Calculated values of formation energy and degree of spin polarisation near the Fermi level for crystals that contain chromium

I ran PBE calculations in Quantum ESPRESSO for 17 crystals that contain chromium, and the table gives the formation energy and degree of spin polarisation near the Fermi level that came out of them. I did not calculate the mean atomic mass. It comes directly from the chemical formula.

| crystal | structure | formation energy (eV/atom) | degree of spin polarisation (%) | mean atomic mass (u) |
|---|---|---|---|---|
| CrCoCl2F2 | Cmmm | −1.41 | 100.0 | 37 |
| CrAsO4 | I-4 | −1.26 | 100.0 | 32 |
| Cr4MoN5 | R-3m | −0.33 | 62.0 | 37 |
| TiCrCN | R3m | −0.74 | 43.6 | 31 |
| Cr2FeSnC | P4/mmm | 0.05 | 39.0 | 58 |
| CrFeTe2 | Imm2 | 0.05 | 28.5 | 91 |
| MnCrTe2 | P4/mmm | −0.02 | 28.1 | 91 |
| Cr2MoSn6 | C222 | 0.31 | 26.4 | 101 |
| Cr2AsP | P-6m2 | −0.28 | 25.4 | 52 |
| Hf3CrC2N2 | P4mm | −1.05 | 21.3 | 80 |
| Ti2CrN3 | Immm | −1.31 | 17.2 | 32 |
| CrSi | P2_13 | −0.28 | 11.6 | 40 |
| Li2CrFeO4 | I-4m2 | −1.77 | 11.3 | 23 |
| CrFe3 | R-3m | 0.18 | 7.5 | 55 |
| Cr6CoRuN2 | P4/mmm | −0.14 | 7.2 | 50 |
| HfTiCrN3 | P3m1 | −1.28 | 4.8 | 53 |
| TiCrTe2 | P-3m1 | −0.35 | 4.0 | 89 |

As far as this table goes, the degree of spin polarisation near the Fermi level does not follow the mean atomic mass in any recognisable way.